### C-axis Drude plasma energy, elastic constant C13, transverse speed of sound and Poisson's ratio of crystals of space group P4mm

For 8 crystals of space group P4mm, the table gives the c-axis Drude plasma energy, elastic constant C13, transverse speed of sound and Poisson's ratio. These are calculated values, obtained with r2SCAN in the unnamed plane-wave code.

| crystal | c-axis Drude plasma energy (eV) | C13 (GPa) | transverse speed of sound (km/s) | Poisson's ratio |
|---|---|---|---|---|
| PtRhRu2 | 6.924 | 206.3 | 3.40 | 0.262 |
| TiTaW2 | 5.294 | 160.9 | 2.15 | 0.353 |
| Cu2PtRh | 4.518 | 184.6 | 2.39 | 0.337 |
| CuAgIrRu | 3.804 | 151.2 | 2.69 | 0.289 |
| TaCuW2 | 3.694 | 184.2 | 2.54 | 0.313 |
| Al3CoNiRu | 3.441 | 123.9 | 4.22 | 0.241 |
| TiTaAlRu | 2.799 | 135.8 | 2.61 | 0.324 |
| WMoSi2Ge2 | 2.570 | 90.0 | 4.35 | 0.162 |

In most of the table, the c-axis Drude plasma energy grows with the elastic constant C13, so that a higher elastic constant C13 tends to come with a higher c-axis Drude plasma energy. One exception: Cu2PtRh has a higher elastic constant C13 than TiTaW2 (184.6 GPa against 160.9 GPa), while its c-axis Drude plasma energy is lower (4.518 eV against 5.294 eV). The c-axis Drude plasma energy is highest for PtRhRu2, at 6.924 eV, and lowest for WMoSi2Ge2, at 2.570 eV.